Computed gap between filled and empty levels and defect formation energy for point defects in crystals that contain tin

We ran r2SCAN+D3(BJ) in VASP on 11 point defects in crystals that contain tin. What came out is the gap between filled and empty levels and defect formation energy you see in the table.

```
crystal      crystal structure                                             defect  gap between filled and empty levels (eV)  defect formation energy (eV)
SnSeS                   P6_3mc                   H interstitial, cell of 25 atoms                                      0.00                          0.65
Sn3Se5S                   P31m                   H interstitial, cell of 28 atoms                                      0.00                          0.58
GeSn3Se4S4               P-3m1                  Ge interstitial, cell of 37 atoms                                      0.00                          1.13
SnS2                 CdI2 type                   H interstitial, cell of 28 atoms                                      0.00                          0.96
SnSe2                CdI2 type                Sn-on-Se antisite, cell of 27 atoms                                      0.00                          3.62
PtSn3Se8                  P2/m                  Pt interstitial, cell of 25 atoms                                      0.22                          1.08
Hf2Sn2Se5S3               P3m1  Sn-on-Hf antisite (site 1 of 2), cell of 36 atoms                                      0.28                          4.13
TiSnSeS3                  P3m1                   O interstitial, cell of 37 atoms                                      0.33                         -0.99
Ti2Sn3Se4S6               P3m1   Se-on-S antisite (site 4 of 6), cell of 45 atoms                                      0.35                          0.28
HfSnS4                    P3m1                Hf-on-Sn antisite, cell of 24 atoms                                      0.92                         -3.36
BaSnF4                  P4/nmm                       Sn vacancy, cell of 23 atoms                                      4.04                          2.19
```

Average the gap between filled and empty levels over the 8 crystals that contain selenium. You get 0.15 eV. Over the rest, 1.65 eV. The defect formation energy doesn't tell you much about the gap between filled and empty levels here. They aren't related in any clear way. All defects here carry no charge. The energies assume atoms are exchanged with the pure elements.